Calculated values of band gap and bulk modulus are reported here for 8 crystals of two elements. They were obtained with the unnamed plane-wave code at the HSE06+D3(BJ) level. We note that the mean atomic mass follows from the composition and was not computed.

<table>
<tr><th>crystal</th><th>band gap (eV)</th><th>bulk modulus (GPa)</th><th>mean atomic mass (u)</th></tr>
<tr><td>InN (zinc blende)</td><td>0.59</td><td>153</td><td>64.41</td></tr>
<tr><td>Rb2S (antifluorite)</td><td>3.08</td><td>20</td><td>67.67</td></tr>
<tr><td>K2Te (antifluorite)</td><td>3.14</td><td>17</td><td>68.60</td></tr>
<tr><td>Na2S (antifluorite)</td><td>3.79</td><td>36</td><td>26.01</td></tr>
<tr><td>LiI (rock salt)</td><td>5.32</td><td>26</td><td>66.92</td></tr>
<tr><td>HfO2 (fluorite)</td><td>5.47</td><td>282</td><td>70.16</td></tr>
<tr><td>NaBr (rock salt)</td><td>5.62</td><td>26</td><td>51.45</td></tr>
<tr><td>SrF2 (fluorite)</td><td>9.13</td><td>75</td><td>41.87</td></tr>
</table>

No clear relation between the band gap and the bulk modulus is apparent in this table. The values of bulk modulus span the interval between 17 GPa, for K2Te, and 282 GPa, for HfO2. A mean bulk modulus of 24 GPa is found for the 3 crystals that have the antifluorite structure, and a mean of 112 GPa for all others.